### Crystals that contain hafnium: effective electron mass and minimum direct gap

For 18 crystals that contain hafnium we have calculated the effective electron mass and minimum direct gap with PBE, and the runs were done in SIESTA. The results are tabulated below.

| crystal | structure | electron mass (mₑ) | minimum direct gap (eV) |
|---|---|---|---|
| Zr3HfS8 | Pmm2 | 0.2 | 0.9 |
| Mg2ZrHfO6 | P4/mmm | 0.2 | 0.7 |
| Hf3N4 | Fd-3m | 0.3 | 1.1 |
| HfGeO4 | I4_1md | 0.3 | 1.6 |
| HfCdO3 | R32 | 0.3 | 2.5 |
| ZrHf2Pb3O9 | Cmm2 | 0.3 | 2.5 |
| HfCd2SiN4 | Pc | 0.4 | 1.8 |
| ZrHf2SiO8 | P-4m2 | 0.4 | 1.7 |
| HfAl2GeO6 | P4/mmm | 0.4 | 2.4 |
| Hf2SiSnO8 | Cmm2 | 0.4 | 2.6 |
| KLaHf2O6 | Pmm2 | 0.7 | 3.7 |
| Ba4ZrHfTi2O12 | Amm2 | 0.7 | 2.3 |
| HfTiO4 | C2/m | 0.8 | 2.9 |
| ZrHf2TiO8 | P2 | 0.9 | 3.0 |
| ZrHfO4 | Pmmn | 1.0 | 4.1 |
| HfSi6C7 | R3m | 1.0 | 1.3 |
| HfSiO4 | P-3m1 | 1.1 | 4.2 |
| La4HfTi3O14 | R-3m | 1.1 | 3.0 |

There is a general tendency in the table for a larger minimum direct gap to go with a larger effective electron mass, although it does not hold for every pair. It does not hold for Hf2SiSnO8 against HfSi6C7: minimum direct gap 2.6 eV against 1.3 eV, but effective electron mass 0.4 mₑ against 1.0 mₑ, so the effective electron mass of Hf2SiSnO8 is smaller. The largest minimum direct gap in the table belongs to HfSiO4 (4.2 eV), and the smallest to Mg2ZrHfO6 (0.7 eV). The 14 crystals that contain oxygen have a mean minimum direct gap of 2.7 eV, against 1.3 eV for the others.